## Table of change in volume per atom, substitution energy and distance to the site's neighbours for point defects in crystals that contain zinc

The following table covers 10 point defects in crystals that contain zinc and gives their change in volume per atom, substitution energy and distance to the site's neighbours as calculated with SevenNet-0+D3(BJ) in SevenNet.

| crystal | crystal structure | defect | change in volume (%) | substitution energy (eV) | mean distance to neighbours (Å) |
|---|---|---|---|---|---|
| HfZn2O4 | spinel | P-doped, cell of 28 atoms | 3.92 | 5.30 | 2.41 |
| Mg2ZnO3 | Immm | H-doped, cell of 30 atoms | 0.98 | 5.10 | 2.15 |
| MgZnO2 | P-6m2 | Cl-doped, cell of 32 atoms | 4.45 | 3.63 | 2.31 |
| ZnS | P6_3mc | Bi-doped, cell of 32 atoms | 2.82 | 3.34 | 2.56 |
| Mg7ZnS8 | Cmmm | Ag-doped, cell of 48 atoms | 0.85 | 3.21 | 2.66 |
| ZnGeN2 | R3m | C-doped, cell of 28 atoms | −0.17 | 1.72 | 1.98 |
| MgZnSi2O6 | R3 | Ga-doped, cell of 40 atoms | −0.11 | 0.70 | 1.92 |
| Zn2HgSn3P6 | P-4m2 | Nb-doped, cell of 24 atoms | −0.94 | 0.26 | 2.38 |
| ZnCd5Se6 | R3 | In-doped, cell of 24 atoms | 0.24 | 0.07 | 2.66 |
| RbZn4As3 | P4/mmm | Sr-doped, cell of 32 atoms | −2.21 | −1.05 | 3.76 |

P-doped HfZn2O4 has the highest substitution energy in the table, at 5.30 eV, and Sr-doped RbZn4As3 the lowest, at −1.05 eV. The substitution energy and the change in volume per atom mostly increase together across the table.

One exception is C-doped ZnGeN2 compared with In-doped ZnCd5Se6. Its substitution energy is higher (1.72 eV against 0.07 eV), while its change in volume per atom is smaller (−0.17 % against 0.24 %). Averaged over the 4 crystals that contain oxygen, the substitution energy is 3.68 eV. The other crystals average 1.26 eV. All defects are neutral, and their energies refer to atoms exchanged with the pure elements.